Results for crystals that contain yttrium: formation energy, refractive index and mean nearest-neighbour distance

For 19 crystals that contain yttrium, the formation energy, refractive index and mean nearest-neighbour distance were calculated with PBEsol in the unnamed code and are given below.

| crystal | structure | formation energy (eV/atom) | long-wavelength refractive index | mean nearest-neighbour distance (Å) |
|---|---|---|---|---|
| YGaCO | P6_3mc | −1.39 | 2.80 | 2.052 |
| Y2S3 | P-3m1 | −2.06 | 2.73 | 2.700 |
| YGaN2 | P3m1 | −0.90 | 2.67 | 2.020 |
| YAlBN3 | P3m1 | −0.76 | 2.64 | 1.787 |
| Y2ScBN4 | Cm | −1.28 | 2.46 | 1.794 |
| YAl2GaN4 | Pm | −1.13 | 2.41 | 1.931 |
| Y2ScAg3O6 | C2/m | −2.30 | 2.34 | 2.082 |
| Y2InCu3O6 | C2/m | −1.97 | 2.29 | 1.914 |
| YAgO2 | P6_3/mmc | −2.31 | 2.27 | 2.091 |
| YCuO2 | P6_3/mmc | −2.41 | 2.25 | 1.917 |
| La2YCu3O6 | C2/m | −2.34 | 2.24 | 1.937 |
| Y3NbO7 | Pnma | −3.42 | 2.20 | 2.082 |
| YIn3O6 | R3 | −2.11 | 2.18 | 2.142 |
| YGaO3 | R-3c | −2.75 | 2.16 | 2.012 |
| Y5In3O12 | P1 | −2.84 | 2.15 | 2.178 |
| LaYAl2O6 | Imm2 | −3.39 | 2.12 | 1.979 |
| YAl2InO6 | Cm | −2.71 | 2.02 | 1.943 |
| YAlO3 | P6_3/mmc | −3.32 | 1.96 | 1.930 |
| YSc2F9 | Cmmm | −4.00 | 1.47 | 2.027 |

- The refractive index ranges from 1.47 for YSc2F9 to 2.80 for YGaCO.
- Where the formation energy is higher, the refractive index is usually higher too.
- YAl2InO6 and Y3NbO7 do not follow this: YAl2InO6 has the higher formation energy (−2.71 eV/atom against −3.42 eV/atom), but its refractive index is lower (2.02 against 2.20).
- Splitting the table into the 4 crystals that contain nitrogen and the rest gives mean refractive indices of 2.54 and 2.21.